## Table of maximum gap near the Fermi level and distance to the site's neighbours for point defects in crystals that contain sulfur

Calculations with PBEsol+D3 in SIESTA gave the maximum gap near the Fermi level and distance to the site's neighbours shown below for 10 point defects in crystals that contain sulfur.

```
crystal        crystal structure                             defect  max. gap near the Fermi level (eV)  mean distance to neighbours (Å)
ZnCd3Se2S2                   R3m                           12.5% Cl                                 0.8                            2.672
Zn2Hg2SeS3                  P3m1         Sb-doped, cell of 32 atoms                                 0.2                            2.562
SnS2                           –  Cl-doped, sheet, cell of 36 atoms                                 1.4                            2.776
Zn3Cd5Se4S4                   Cm                             10% Ga                                 0.7                            2.402
AgBS2                      I-42d                           12.5% Pb                                 1.0                            2.724
ZnS                  zinc blende         As-doped, cell of 32 atoms                                 2.1                            2.372
MgHgS2                      P3m1                           11.1% Ga                                 1.0                            2.340
GaIn3Se2S2                    Pm                             25% Br                                 0.5                            2.851
Bi2Sb2Te2SeS3                  –                    12.5% Si, sheet                                 0.5                            2.232
MgCdSeS                      R3m                             25% Br                                 1.6                            2.778
```

The maximum gap near the Fermi level ranges from 0.2 eV for Sb-doped Zn2Hg2SeS3 to 2.1 eV for As-doped ZnS. Sorting by maximum gap near the Fermi level gives no clear ordering of the distance to the site's neighbours. Mean maximum gap near the Fermi level: 0.7 eV for the 6 crystals that contain selenium, 1.4 eV for the rest.